Results for crystals that contain zinc: band gaps

The following table gives the band gaps of 9 crystals that contain zinc, as calculated in VASP with r2SCAN. Before these calculations, the structures were relaxed with PBEsol. The mean atomic mass in the table is not a result of the calculations. It follows directly from the formula.

| crystal | structure | mean atomic mass (u) | band gap (eV) |
|---|---|---|---|
| Zn4CdTe2Se3 | R3m | 86.60 | 0.48 |
| Zn3Sb2 | Pn-3m | 87.93 | 0.00 |
| ZnCdHgSe3 | C222 | 102.55 | 0.58 |
| ZnCo4Ge3 | R3 | 64.88 | 0.00 |
| Zn2Cd2Te2SeS | Amm2 | 90.23 | 1.00 |
| MgZnO2 | P-3m1 | 30.42 | 2.58 |
| Zn4Se3S | P4/mmm | 66.31 | 0.00 |
| MgZn2Te3 | P3m1 | 89.64 | 1.98 |
| ZnCN2 | I-42d | 26.35 | 3.88 |

Of the crystals in the table, 4 contain selenium. Their mean band gap is 0.52 eV, while the remaining crystals average 1.69 eV. In this table, the band gap and the mean atomic mass show no clear relation to each other.